The table below lists the bulk modulus and Poisson's ratio of 17 crystals that contain tellurium. All values were calculated with r2SCAN in GPAW 26.7.0.

| crystal | structure | bulk modulus (GPa) | Poisson's ratio |
|---|---|---|---|
| Zn3Te2Se | I-4m2 | 54.3 | 0.2857 |
| Zn2HgTe2S | P3m1 | 49.7 | 0.3282 |
| ZnTe | zinc blende | 49.7 | 0.2797 |
| MgSnPbTe3 | P3m1 | 45.4 | 0.2717 |
| Mg2AlCuTe4 | I-42m | 45.2 | 0.3231 |
| ZnCdTe2 | I-42d | 45.1 | 0.3123 |
| Hg2TeSe | R3m | 44.0 | 0.3679 |
| HgPbTe2 | P4/mmm | 42.8 | 0.3326 |
| Cd4Te3Se | Amm2 | 41.7 | 0.3418 |
| SnTe | NiAs type | 39.5 | 0.2773 |
| TaNbTe8 | P422 | 38.6 | 0.2404 |
| Li2Ga2TeSe3 | C2 | 37.0 | 0.2909 |
| LiGaHg2Te4 | I-4 | 34.4 | 0.3171 |
| NaAlCd2Te4 | I-42m | 34.4 | 0.3564 |
| Ga2TeS2 | I4_1md | 30.8 | 0.2078 |
| Cs8TeSeS2 | C2/m | 13.6 | 0.3421 |
| Li3SbTe4 | P-43m | 5.8 | 0.2568 |

For this set of crystals, knowing the Poisson's ratio says little about the bulk modulus. The Poisson's ratio spans from 0.2078 for Ga2TeS2 to 0.3679 for Hg2TeSe.